Crystals of space group C2: effective hole mass, density and volume per atom

This table contains 17 crystals of space group C2 with their effective hole mass, density and volume per atom, calculated with PBE in CP2K 2026.2.

| crystal | hole mass (mₑ) | density (g/cm³) | volume per atom (Å³) |
|---|---|---|---|
| ScInCu2W4O16 | 2.32 | 7.458 | 11.858 |
| Ge3Sn3N8 | 1.60 | 6.006 | 13.548 |
| Cd6TeSe3S2 | 0.17 | 5.144 | 29.675 |
| Al3In4As7 | 0.07 | 4.691 | 26.920 |
| Zn2Sn2AsP3 | 0.11 | 4.592 | 24.231 |
| YInSi2O7 | 2.50 | 4.356 | 12.886 |
| Zn2Ge2AsP3 | 0.14 | 4.298 | 21.438 |
| GeSn3F8 | 1.82 | 4.247 | 18.921 |
| Si5Ge6Sn | 0.10 | 4.131 | 23.275 |
| SnC3O8 | 3.09 | 3.941 | 9.928 |
| ScGaSi2O7 | 2.18 | 3.813 | 11.199 |
| Ge3SnF8 | 1.91 | 3.752 | 18.017 |
| MgGa2Se2S2 | 0.54 | 3.711 | 24.664 |
| Al5In3As2P6 | 0.24 | 3.593 | 23.541 |
| Zr2TeS3 | 1.20 | 3.274 | 34.338 |
| Si2GeSnO8 | 3.12 | 3.258 | 15.951 |
| Si11Sn | 0.21 | 2.756 | 21.475 |

Of all entries, Si2GeSnO8 has the largest effective hole mass, at 3.12 mₑ, and Al3In4As7 the smallest, at 0.07 mₑ. The data show a general tendency for volume per atom to fall as effective hole mass rises. Zr2TeS3 and Si5Ge6Sn do not follow this tendency. The effective hole mass of Zr2TeS3 is larger (1.20 mₑ vs. 0.10 mₑ), yet its volume per atom is larger than that of Si5Ge6Sn (34.338 Å³ vs. 23.275 Å³). Crystals that contain oxygen (5 entries) have a mean effective hole mass of 2.64 mₑ, the others one of 0.68 mₑ.